Surface energy, minimum direct gap and electron affinity computed for films with (110) faces

For this table I ran CP2K with LDA on 8 films with (110) faces and took their surface energy, minimum direct gap and electron affinity from the output.

| crystal | crystal structure | film | surface energy (J/m²) | minimum direct gap (eV) | electron affinity (eV) |
|---|---|---|---|---|---|
| MgO(110) | zinc blende | 8.0 Å | 1.67 | 2.769 | 2.93 |
| GaP(110) | zinc blende | 3.9 Å | 0.81 | 2.019 | 3.98 |
| ZrNiSn(110) | half-Heusler | 4.3 Å | 2.03 | 0.353 | 4.13 |
| SnSe(110) | rock salt | 8.4 Å | 0.39 | 0.636 | 4.18 |
| CdSe(110) | zinc blende | 8.6 Å | 0.42 | 1.326 | 4.44 |
| InAgSe2(110) | I-42d | 8.6 Å | 0.43 | 1.014 | 4.68 |
| BAs(110) | zinc blende | 11.9 Å | 1.88 | 1.172 | 5.10 |
| BP(110) | zinc blende | 16.0 Å | 2.41 | 1.361 | 5.35 |

There is no pattern I can make out linking surface energy to electron affinity for these crystals. BP(110) comes out on top in surface energy at 2.41 J/m², while SnSe(110) sits at the bottom with 0.39 J/m².